The table gives calculated Fermi velocity and density of states near the Fermi level for 10 crystals that contain copper. The calculations were done in VASP 6.6.1 at the AM05 level. For the crystal structures we relied on a previous relaxation done with PBE. The mean atomic mass in the table is not a calculated result, since it follows directly from the formula.

\begin{tabular}{lrrrr}
\hline
crystal & structure & mean Fermi velocity (×10⁵ m/s) & mean atomic mass (u) & DOS within 0.2 eV of the Fermi level (states/eV per atom) \\
\hline
CuSbTe2 & R3m & 3.6 & 110.1 & 0.35 \\
CuSbSe2 & R3m & 3.7 & 85.8 & 0.45 \\
NiCuRu & Fmm2 & 2.5 & 74.4 & 1.46 \\
TiCdNiCu & P4mm & 4.1 & 70.6 & 0.49 \\
CuSbS2 & R3m & 4.4 & 62.4 & 0.55 \\
TiGaNiCu & P4mm & 3.4 & 60.0 & 0.56 \\
TiZnNiCu & P4mm & 2.9 & 58.9 & 0.78 \\
TiCu & P4/nmm & 3.8 & 55.7 & 0.63 \\
AlCu & C2/m & 9.6 & 45.3 & 0.30 \\
CuO & P4\_2/mmc & 2.9 & 39.8 & 0.56 \\
\hline
\end{tabular}

Crystals with a higher Fermi velocity mostly have a lower density of states near the Fermi level. One case that goes against this is CuSbS2 compared with CuSbTe2. With a Fermi velocity of 4.4 ×10⁵ m/s against 3.6 ×10⁵ m/s, CuSbS2 has the higher Fermi velocity, but its density of states near the Fermi level of 0.55 states/eV per atom is higher than the 0.35 states/eV per atom of CuSbTe2. Of all the crystals in the table, NiCuRu has the highest density of states near the Fermi level (1.46 states/eV per atom) and AlCu the lowest (0.30 states/eV per atom).